In the table that follows, 18 crystals of space group R3m are listed together with their minimum direct gaps. These values were not measured but calculated, with r2SCAN in GPAW. The atomic positions and cells had been relaxed with PBE+D3(BJ) before the present calculations were made. No calculation was needed for the mean atomic mass, which was obtained from the formula of each crystal.

| crystal | minimum direct gap (eV) | mean atomic mass (u) |
|---|---|---|
| AgAsNF | 1.7 | 54 |
| LiAsNF | 2.8 | 29 |
| LiInNCl | 1.4 | 43 |
| Al2PBr | 1.1 | 41 |
| LiYNCl | 3.9 | 36 |
| AuBiAsBr | 1.1 | 140 |
| Cd2AsI | 0.2 | 107 |
| Ga2PBr | 1.7 | 63 |
| LiAlNCl | 5.0 | 21 |
| AuBiAsI | 0.6 | 152 |
| LiGaNCl | 2.9 | 32 |
| WSeS | 1.9 | 98 |
| InSbTeSe2 | 1.1 | 104 |
| AuBiAsCl | 1.2 | 129 |
| GaTe | 0.9 | 99 |
| BiSbTe3 | 0.2 | 143 |
| In2PBr | 1.4 | 85 |
| MoSe2 | 1.6 | 85 |

The minimum direct gap decreased step by step along the series AuBiAsCl 1.2 eV, AuBiAsBr 1.1 eV, AuBiAsI 0.6 eV, in which one element moved down its group and nothing else changed. In most cases, a crystal with a higher mean atomic mass than another had a smaller minimum direct gap.

One exception was WSeS: its mean atomic mass was higher than that of Al2PBr (98 u against 41 u), yet its minimum direct gap, 1.9 eV, was larger than the 1.1 eV of Al2PBr. The 5 crystals that contain lithium had a mean minimum direct gap of 3.2 eV, the others one of 1.1 eV.